Substitution energy and distance to the site's neighbours of point defects in crystals that contain cadmium: calculated values

This table gathers substitution energy and distance to the site's neighbours for 14 point defects in crystals that contain cadmium. All of them came from SevenNet-0 calculations run in SevenNet 0.13.0.

| crystal | crystal structure | defect | substitution energy (eV) | mean distance to neighbours (Å) |
|---|---|---|---|---|
| CsCdF3 | cubic perovskite | Rb-doped, cell of 40 atoms | 0.00 | 3.1925 |
| MgCdSeS | P3m1 | Sb-doped, cell of 36 atoms | 2.69 | 2.7629 |
| ZnCdTeSe | R3m | Ga-doped, cell of 28 atoms | 0.19 | 2.5648 |
| CdHgTeSe | P3m1 | Al-doped, cell of 36 atoms | −0.49 | 2.6045 |
| MgZn2CdO4 | P3m1 | F-doped, cell of 32 atoms | −0.25 | 2.2322 |
| CdAg2SnSe2S2 | Fmm2 | Br-doped, cell of 32 atoms | −0.51 | 3.0168 |
| CdTe | wurtzite | Ge-doped, cell of 36 atoms | 1.88 | 2.6494 |
| CdSnS3 | R-3 | Tl-doped, cell of 30 atoms | 0.73 | 2.6641 |
| Cd4HgS5 | R3m | N-doped, cell of 30 atoms | 3.26 | 2.2074 |
| CdPbSeS | R3m | In-doped, cell of 28 atoms | −0.11 | 2.7773 |
| MgCd4O5 | C2/m | Au-doped, cell of 30 atoms | 2.75 | 2.3725 |
| Zn2Cd3HgS6 | Cm | Mg-doped, cell of 36 atoms | −1.56 | 2.4568 |
| MgCdC2O6 | R-3 | Li-doped, cell of 40 atoms | 2.81 | 2.1896 |
| CdH2O2 | – | F-doped, sheet, cell of 35 atoms | −0.22 | 0.9430 |

Across these crystals, the substitution energy and the distance to the site's neighbours appeared to vary independently. The highest substitution energy belonged to N-doped Cd4HgS5 (3.26 eV), the lowest to Mg-doped Zn2Cd3HgS6 (−1.56 eV). The defect energies were for neutral defects, with atoms taken from or given to the pure elements.